Using mTASK calculations run in VASP, the minimum direct gaps were determined for 10 crystals that contain oxygen. The results are shown below. All structures entering these calculations had previously been relaxed with HSE06. Of the quantities in the table, the mean atomic mass is the one that follows from the formula rather than from a calculation.

```
crystal,minimum direct gap (eV),mean atomic mass (u)
Ba3SnO4 (Amm2),3.658,74.34
ScTaPb2O6 (P2_1/c),4.093,73.63
HfO2 (P4_2/nmc),6.380,70.16
TaAgO3 (cubic perovskite),3.092,67.36
KTaO3 (cubic perovskite),3.889,53.61
SrCu2O2 (I4_1/amd),2.386,49.34
BaTiO3 (Amm2),3.890,46.64
ScAgO2 (R-3m),4.101,46.21
SrNb6O16 (Amm2),3.447,39.18
NaO (P4_2/mnm),5.395,19.49
```

Neither a rising nor a falling tendency of the mean atomic mass with the minimum direct gap can be made out in these data. Although the minimum direct gap of ScTaPb2O6 (4.093 eV) is close to that of ScAgO2 (4.101 eV), the mean atomic mass is 73.63 u for the one and 46.21 u for the other. Among all entries, the largest minimum direct gap is found for HfO2 and the smallest minimum direct gap for SrCu2O2, with values of 6.380 eV and 2.386 eV respectively.